You'll find 9 crystals of space group P-6 that contain platinum listed below together with their density of states near the Fermi level and lattice parameter a, each calculated with PBEsol using VASP.

```json
[
  {"crystal": "TaPt6SiGe", "DOS within 0.2 eV of the Fermi level (states/eV per atom)": 0.3, "a (Å)": 6.948},
  {"crystal": "Pt6Si2Pb", "DOS within 0.2 eV of the Fermi level (states/eV per atom)": 0.2, "a (Å)": 6.758},
  {"crystal": "TiPt6Si2", "DOS within 0.2 eV of the Fermi level (states/eV per atom)": 0.2, "a (Å)": 6.696},
  {"crystal": "Pt6SiGe2", "DOS within 0.2 eV of the Fermi level (states/eV per atom)": 0.2, "a (Å)": 6.671},
  {"crystal": "Pd3Pt3Si2Ge", "DOS within 0.2 eV of the Fermi level (states/eV per atom)": 0.2, "a (Å)": 6.486},
  {"crystal": "MgCdPt4", "DOS within 0.2 eV of the Fermi level (states/eV per atom)": 0.5, "a (Å)": 4.854},
  {"crystal": "MgAuPt4", "DOS within 0.2 eV of the Fermi level (states/eV per atom)": 0.7, "a (Å)": 4.803},
  {"crystal": "NaMgPt4", "DOS within 0.2 eV of the Fermi level (states/eV per atom)": 0.5, "a (Å)": 4.801},
  {"crystal": "LiMgPt4", "DOS within 0.2 eV of the Fermi level (states/eV per atom)": 0.5, "a (Å)": 4.733}
]
```

Of all the crystals here, TaPt6SiGe has the largest lattice parameter a (6.948 Å) and LiMgPt4 the smallest (4.733 Å). There is a general tendency for the lattice parameter a to be smaller where the density of states near the Fermi level is higher. TaPt6SiGe goes against this: its density of states near the Fermi level is higher than that of Pt6SiGe2 (0.3 states/eV per atom against 0.2 states/eV per atom), yet its lattice parameter a is larger (6.948 Å against 6.671 Å). Averaged over the 5 crystals that contain silicon, the lattice parameter a is 6.712 Å. For the others it is 4.798 Å.